We calculated the substitution energy, distance to the site's neighbours and change in volume per atom of 9 point defects in crystals that contain indium with PBE, using CP2K 2026.2, and collected the results in the table below.

| crystal | crystal structure | defect | substitution energy (eV) | mean distance to neighbours (Å) | change in volume (%) |
|---|---|---|---|---|---|
| AlInCdO4 | R3m | Sn-doped, cell of 28 atoms | 4.30 | 2.0806 | 4.4 |
| GaInSb2 | P-4m2 | Ru-doped, cell of 32 atoms | 1.98 | 2.5954 | -0.6 |
| In5As2P3 | R3m | Ge-doped, cell of 30 atoms | 1.27 | 2.6374 | -0.1 |
| ScInCu2O4 | P-3m1 | Sn-doped, −1% biaxial strain in the (0001) plane, cell of 32 atoms | 1.04 | 2.1479 | 0.6 |
| GaInAs2 | P-4m2 | Ge-doped, cell of 32 atoms | 0.88 | 2.5602 | -0.4 |
| GaInSbAs | P3m1 | Sn-doped, cell of 36 atoms | 0.73 | 2.7143 | 0.0 |
| AlInBAs3 | P3m1 | Cd-doped, cell of 24 atoms | 0.30 | 2.5962 | -1.3 |
| AgInTe2 | R3m | Mg-doped, cell of 28 atoms | -1.19 | 2.8533 | 1.0 |
| In3AsPN | P3m1 | S-doped, cell of 24 atoms | -2.62 | 2.7428 | 4.6 |

On the whole, the substitution energy drops as the distance to the site's neighbours rises, though not in every case. The tendency does not hold for Ru-doped GaInSb2 and Sn-doped ScInCu2O4. With 2.5954 Å, Ru-doped GaInSb2 has a larger distance to the site's neighbours than Sn-doped ScInCu2O4 (2.1479 Å), while its substitution energy, 1.98 eV, is higher than that of Sn-doped ScInCu2O4 (1.04 eV). Compare Sn-doped GaInSbAs and S-doped In3AsPN. Their distance to the site's neighbours is nearly equal, 2.7143 Å and 2.7428 Å, while their substitution energy clearly differs, 0.73 eV and -2.62 eV. The range of substitution energy runs from -2.62 eV for S-doped In3AsPN up to 4.30 eV for Sn-doped AlInCdO4.

The defects are neutral. Their energies are for atoms exchanged with the pure elements.